The table below gives the surface energy, mean nearest-neighbour distance and band gap for 11 films that contain cadmium. All values were obtained from PBEsol calculations carried out in VASP 6.6.1.

```
crystal            crystal structure    film  surface energy (J/m²)  mean nearest-neighbour distance (Å)  band gap (eV)
Cd2AsCl(11-20)                  P3m1   6.6 Å                    0.2                                2.552          0.982
ZnCd4Te4Se(11-20)                R3m   4.5 Å                    0.2                                2.641          1.990
CaCdS2O8(010)                   Amm2  10.4 Å                    0.2                                1.621          3.620
ZnCdSe2(11-20)                  P3m1   4.1 Å                    0.3                                2.421          2.402
MgCdTe2(11-20)                  P3m1   9.2 Å                    0.3                                2.751          2.057
CdSnBiSb(11-20)                  R3m   9.4 Å                    0.4                                2.802          0.000
MgCd2Se3(100)                  I-4m2   6.4 Å                    0.4                                2.569          1.755
CaCd(110)                  CsCl type  16.0 Å                    0.7                                3.219          0.000
CdAg(11-20)                  WC type   9.0 Å                    0.9                                2.828          0.000
Cd2NF(11-20)                    R-3m   6.9 Å                    1.0                                2.257          0.000
CdO(110)                   rock salt  10.0 Å                    1.4                                2.283          0.000
```

For the majority of entries, a crystal whose band gap is larger than that of another has a lower surface energy. This trend is not without exceptions. ZnCdSe2(11-20) has a larger band gap than Cd2AsCl(11-20) (2.402 eV against 0.982 eV), yet its surface energy is higher (0.3 J/m² against 0.2 J/m²).